**Results for crystals that contain lithium: mean nearest-neighbour distance, Fermi velocity and density**

Calculated with PW91 in Quantum ESPRESSO, the mean nearest-neighbour distance, Fermi velocity and density of 7 crystals that contain lithium are collected in the table below. The mean atomic mass column is derived from each formula rather than computed.

```
crystal          mean nearest-neighbour distance (Å)  mean Fermi velocity (×10⁵ m/s)  mean atomic mass (u)  density (g/cm³)
LiAl (Fd-3m)                                   2.759                             5.5                 16.96              1.7
Li2AlRh (F-43m)                                2.600                             7.7                 35.94              4.4
LiCd (Fd-3m)                                   2.912                            10.1                 59.67              5.2
Li2GaRh (F-43m)                                2.598                             7.6                 46.63              5.7
Li2InRh (F-43m)                                2.737                             7.3                 57.90              6.1
Li2GaAu (F-43m)                                2.702                            10.1                 70.14              7.7
Li2TlAu (F-43m)                                2.885                             9.9                103.81              9.3
```

In most pairs, the crystal with the higher mean atomic mass also has the higher Fermi velocity. The tendency fails for Li2InRh and Li2AlRh. Although Li2InRh has the higher mean atomic mass, 57.90 u against 35.94 u, its Fermi velocity of 7.3 ×10⁵ m/s is lower than the 7.7 ×10⁵ m/s of Li2AlRh.